## Calculated substitution energy, distance to the site's neighbours and change in volume per atom of point defects in crystals that contain oxygen

This entry collects substitution energy, distance to the site's neighbours and change in volume per atom for 12 point defects in crystals that contain oxygen. The values come from SevenNet-0 calculations carried out in SevenNet.

```
crystal   crystal structure                                                              defect  substitution energy (eV)  mean distance to neighbours (Å)  change in volume (%)
CdO               rock salt                                          As-doped, cell of 32 atoms                       3.4                             2.57                   4.2
LiTaGeO5               C2/c                                          Bi-doped, cell of 32 atoms                       3.1                             2.14                   3.4
AlAgO2                 R-3m                                          Zn-doped, cell of 28 atoms                       4.9                             2.09                   1.6
ZnCdO2                 P3m1                                           F-doped, cell of 32 atoms                      −0.8                             2.26                   1.5
MgO               rock salt                                          Re-doped, cell of 54 atoms                       7.7                             2.23                   0.9
ZnBe3O4                Amm2                                           N-doped, cell of 32 atoms                       4.8                             1.75                   0.7
ZrO2                   Ccce  F-doped, −3.6% biaxial strain in the (110) plane, cell of 24 atoms                       0.6                             2.43                   0.7
SrCuO2               P4/mmm                                           F-doped, cell of 32 atoms                      −1.5                             2.10                   0.6
KNaTa2O6             P4/mmm                                           N-doped, cell of 40 atoms                       4.7                             1.99                   0.6
TiSi3O8                Immm                                           F-doped, cell of 36 atoms                       0.0                             2.00                   0.5
SnSiO4               C222_1                                          Ga-doped, cell of 24 atoms                       0.7                             1.84                  −0.1
Al2O3                   R3m                                          Si-doped, cell of 35 atoms                       2.1                             1.88                  −0.3
```

Crystals with a larger change in volume per atom generally have a larger distance to the site's neighbours as well, though not without exception. Compare Zn-doped AlAgO2 and F-doped ZrO2: the change in volume per atom is larger for Zn-doped AlAgO2 (1.6 % as opposed to 0.7 %), yet the distance to the site's neighbours of Zn-doped AlAgO2 is smaller, at 2.09 Å against 2.43 Å. As-doped CdO has the largest change in volume per atom in the table, at 4.2 %, while Si-doped Al2O3 has the smallest, at −0.3 %.

The defects are neutral, and their energies are for atoms exchanged with the pure elements.